A table of crystals of space group Ibam that contain oxygen with their volume per atom, lattice parameter c and lattice parameter b

We calculated the volume per atom, lattice parameter c and lattice parameter b of 8 crystals of space group Ibam that contain oxygen with MACE-MPA-0 in MACE 0.3.16, and the table collects the results.

| crystal | volume per atom (Å³) | c (Å) | b (Å) |
|---|---|---|---|
| ZnSiO3 | 14.527 | 5.517 | 11.03 |
| LiAg3O2 | 14.606 | 5.754 | 10.04 |
| ZnGeO3 | 14.633 | 5.759 | 10.31 |
| CuAg3O2 | 15.004 | 5.992 | 9.28 |
| Na3LiO2 | 15.471 | 5.860 | 11.05 |
| ZnSnO3 | 18.259 | 5.976 | 11.69 |
| Sr2I2O | 32.943 | 6.619 | 13.08 |
| Ba2I2O | 37.304 | 6.940 | 14.14 |

The largest volume per atom belongs to Ba2I2O, at 37.304 Å³. The smallest belongs to ZnSiO3, at 14.527 Å³. The lattice parameter c and the volume per atom tend to rise together: a larger lattice parameter c usually means a larger volume per atom. For CuAg3O2 and Na3LiO2, the lattice parameter c is 5.992 Å and 5.860 Å, and the volume per atom is 15.004 Å³ and 15.471 Å³. Here the crystal with the larger lattice parameter c has the smaller volume per atom, against the tendency. Replacing one element by the next one down its group raises the volume per atom each time: ZnSiO3 14.527 Å³, ZnGeO3 14.633 Å³, ZnSnO3 18.259 Å³.